**Films with (10-10) faces: calculated mean nearest-neighbour distance and surface energy**

This table collects the calculated mean nearest-neighbour distance and surface energy of 14 films with (10-10) faces. LAMMPS 22 Jul 2025 serves for all calculations, which use Stillinger-Weber.

| crystal | crystal structure | film | mean nearest-neighbour distance (Å) | surface energy (J/m²) |
|---|---|---|---|---|
| CdSe(10-10) | wurtzite | 15.2 Å | 2.6194 | 0.68 |
| HgS(10-10) | wurtzite | 14.4 Å | 2.5360 | 0.57 |
| ZnSe(10-10) | wurtzite | 10.5 Å | 2.4547 | 0.82 |
| Zn2CdHg3Se3S3(10-10) | P31m | 6.2 Å | 2.4549 | 0.78 |
| Zn3Se2S(10-10) | P6_3mc | 10.3 Å | 2.4029 | 0.87 |
| Cd6TeSe2S3(10-10) | P31m | 13.0 Å | 2.5633 | 0.80 |
| HgSe(10-10) | wurtzite | 15.1 Å | 2.6338 | 0.46 |
| CdTe(10-10) | wurtzite | 16.2 Å | 2.8171 | 0.48 |
| ZnTe(10-10) | wurtzite | 15.1 Å | 2.6415 | 0.62 |
| ZnS(10-10) | wurtzite | 10.0 Å | 2.3395 | 1.03 |
| Zn3Cd3TeSe3S2(10-10) | P31m | 12.6 Å | 2.4636 | 0.86 |
| CdS(10-10) | wurtzite | 10.9 Å | 2.5260 | 0.80 |
| Zn2SeS(10-10) | P6_3mc | 6.7 Å | 2.3802 | 0.90 |
| GaN(10-10) | wurtzite | 11.2 Å | 1.9536 | 2.09 |

A higher surface energy mostly goes with a smaller mean nearest-neighbour distance in this set. Compared with HgS(10-10), CdSe(10-10) has a higher surface energy (0.68 J/m² against 0.57 J/m²), yet a larger mean nearest-neighbour distance (2.6194 Å against 2.5360 Å), contrary to the trend.